Calculations with PBE in CP2K supplied the formation energies for the 15 crystals that contain hafnium listed here. Mean atomic masses follow from the chemical formulas and are therefore not computed quantities.

```
crystal       structure  mean atomic mass (u)  formation energy (eV/atom)
CaHfAu8Sb4         C2/m                 163.0                       -0.17
HfWSi2Ge2            C2                  94.0                       -0.20
Hf2Co3Si3Ge        Amm2                  76.7                       -0.43
HfTaSi4            F222                  78.6                       -0.50
HfNiSi2          Pmn2_1                  73.3                       -0.58
ZrHf2Si2GeN8         C2                  49.2                       -1.12
Hf3Mo2N5           Immm                  79.7                       -1.21
ZrHf3SiCN2           P1                  86.9                       -1.22
Hf4Nb2C3N3           Pm                  81.5                       -1.35
ZrHf3Nb2N6         P3m1                  74.7                       -1.56
HfTi2GeO8          Pmmm                  39.6                       -2.74
CsScHf2O6        P4/mmm                  63.1                       -2.93
CsLaHf2O6        P4/mmm                  72.5                       -3.23
HfO2              Fd-3m                  70.2                       -3.36
SrHfO3           I4/mcm                  62.8                       -3.45
```

Broadly speaking, formation energy and mean atomic mass increase together in this table. One departure from the rule concerns Hf2Co3Si3Ge and ZrHf3SiCN2. Although Hf2Co3Si3Ge has the higher formation energy (-0.43 eV/atom, compared with -1.22 eV/atom), its mean atomic mass of 76.7 u is lower than the 86.9 u of ZrHf3SiCN2. The formation energy ranges from -3.45 eV/atom for SrHfO3 to -0.17 eV/atom for CaHfAu8Sb4.